## Calculated density of states near the Fermi level, distance to the site's neighbours and change in volume per atom of point defects in crystals that contain cadmium

The density of states near the Fermi level, distance to the site's neighbours and change in volume per atom of 9 point defects in crystals that contain cadmium were obtained from PBE calculations run in the unnamed code, and the results are tabulated here.

```
crystal      crystal structure                      defect  DOS within 0.4 eV of the Fermi level (states/eV per atom)  mean distance to neighbours (Å)  change in volume (%)
Ti2CdPb                   Pmmm  In-doped, cell of 32 atoms                                                       0.91                            3.034                  0.32
Cd2Co3Cu3N2              P-4m2                    16.7% Mn                                                       0.63                            1.894                 -0.18
Cd2Ni3Sn2                 C2/m                      10% In                                                       0.62                            2.697                 -0.03
CdSnTe3                    R3m   V-doped, cell of 35 atoms                                                       0.60                            2.753                 -0.35
Li2MgCdAg4                R-3m  Al-doped, cell of 32 atoms                                                       0.31                            2.729                 -1.47
CdGeAs2                   Amm2  Sb-doped, cell of 32 atoms                                                       0.30                            2.712                  1.89
CdPbTe2                   R-3m  Sb-doped, cell of 28 atoms                                                       0.22                            3.116                 -0.54
BaCaCd4Sb4                P2/m                      25% Ga                                                       0.20                            3.113                 -0.86
Cd2SnSe3                 P-3m1  Ga-doped, cell of 24 atoms                                                       0.16                            2.916                 -2.05
```

No crystal in the table had a density of states near the Fermi level above that of In-doped Ti2CdPb, which was 0.91 states/eV per atom, or below that of Ga-doped Cd2SnSe3, which was 0.16 states/eV per atom. The change in volume per atom tended to follow the density of states near the Fermi level. Crystals whose density of states near the Fermi level was higher generally showed a larger change in volume per atom. Cd2Co3Cu3N2 with 16.7% Mn and Sb-doped CdGeAs2 went against this. With a density of states near the Fermi level of 0.63 states/eV per atom, Cd2Co3Cu3N2 with 16.7% Mn exceeded Sb-doped CdGeAs2, at 0.30 states/eV per atom, yet the change in volume per atom of Cd2Co3Cu3N2 with 16.7% Mn was -0.18 % and thus smaller than the 1.89 % of Sb-doped CdGeAs2. Another exception concerned Al-doped Li2MgCdAg4 and Sb-doped CdPbTe2. Although Al-doped Li2MgCdAg4 had the higher density of states near the Fermi level, at 0.31 states/eV per atom against 0.22 states/eV per atom, its change in volume per atom was smaller, at -1.47 % against -0.54 % for Sb-doped CdPbTe2.